## Point defects in crystals that contain aluminium: distance to the site's neighbours and substitution energy

Each row is one of 9 point defects in crystals that contain aluminium. The columns hold distance to the site's neighbours and substitution energy. The values come from HSE06 calculations run in the unnamed code.

```json
[
  {"crystal": "Ti2AlN", "crystal structure": "P6_3/mmc", "defect": "F-doped, cell of 32 atoms", "mean distance to neighbours (Å)": 2.219, "substitution energy (eV)": 1.44},
  {"crystal": "Al4Ni3Rh", "crystal structure": "P4/mmm", "defect": "Co-doped, cell of 32 atoms", "mean distance to neighbours (Å)": 2.462, "substitution energy (eV)": 0.74},
  {"crystal": "Al3Cu2", "crystal structure": "P-3m1", "defect": "Ni-doped, cell of 30 atoms", "mean distance to neighbours (Å)": 2.580, "substitution energy (eV)": -1.58},
  {"crystal": "TaAlCo2", "crystal structure": "Heusler", "defect": "Ni-doped, cell of 32 atoms", "mean distance to neighbours (Å)": 2.594, "substitution energy (eV)": -0.26},
  {"crystal": "Al2Ru", "crystal structure": "Fddd", "defect": "Fe-doped, cell of 48 atoms", "mean distance to neighbours (Å)": 2.604, "substitution energy (eV)": 2.98},
  {"crystal": "AlPt3", "crystal structure": "Cu3Au type", "defect": "Au-doped, cell of 32 atoms", "mean distance to neighbours (Å)": 2.776, "substitution energy (eV)": 0.76},
  {"crystal": "AlPd", "crystal structure": "P2_13", "defect": "Pt-doped, cell of 32 atoms", "mean distance to neighbours (Å)": 2.786, "substitution energy (eV)": -0.41},
  {"crystal": "Sr2AlGa3Au4", "crystal structure": "C222", "defect": "In-doped, cell of 30 atoms", "mean distance to neighbours (Å)": 2.797, "substitution energy (eV)": 0.81},
  {"crystal": "ZrAl2Ga", "crystal structure": "I4/mmm", "defect": "Sn-doped, cell of 36 atoms", "mean distance to neighbours (Å)": 2.977, "substitution energy (eV)": 0.47}
]
```

Sorting by substitution energy gives no clear order in distance to the site's neighbours. The distance to the site's neighbours ranges from 2.219 Å for F-doped Ti2AlN to 2.977 Å for Sn-doped ZrAl2Ga. All defects are neutral. Their energies refer to atoms exchanged with the pure elements.